## Crystals that contain germanium: volume per atom and formation energy

For 11 crystals that contain germanium we tabulate the volume per atom and formation energy. These are computed results, obtained with PBEsol using VASP.

| crystal | volume per atom (Å³) | formation energy (eV/atom) |
|---|---|---|
| Ge2SnTeSe2 (Imm2) | 24.86 | -0.2373 |
| LiGeNO (Pca2_1) | 10.90 | -1.2904 |
| Ge2SnS3 (I4/mmm) | 20.74 | -0.3091 |
| SiGe (R3m) | 21.22 | 0.0184 |
| Ge5Sn3 (P-43m) | 27.08 | 0.0400 |
| Ti2SiGe3 (Pc) | 15.06 | -0.5448 |
| TiNbGe2 (Pmmm) | 16.00 | -0.4201 |
| Ni3PtRu3Ge4 (P3m1) | 13.72 | -0.1902 |
| Ge4SeS3 (R-3m) | 19.62 | -0.2604 |
| NiIrSiGe (Pm) | 13.66 | -0.5150 |
| Hf2SiGe3N8 (R-3m) | 10.75 | -0.6879 |

There is a tendency, rather than a strict rule, for a higher formation energy to accompany a larger volume per atom. Compare Ni3PtRu3Ge4 with Ge2SnS3. The formation energy is -0.1902 eV/atom for Ni3PtRu3Ge4 and -0.3091 eV/atom for Ge2SnS3, so Ni3PtRu3Ge4 has the higher formation energy, but its volume per atom is smaller: 13.72 Å³ against 20.74 Å³. The formation energy ranges from -1.2904 eV/atom for LiGeNO up to 0.0400 eV/atom for Ge5Sn3.

Some of these crystals exist only on paper, and calculations of this kind do not show whether all of them can be made.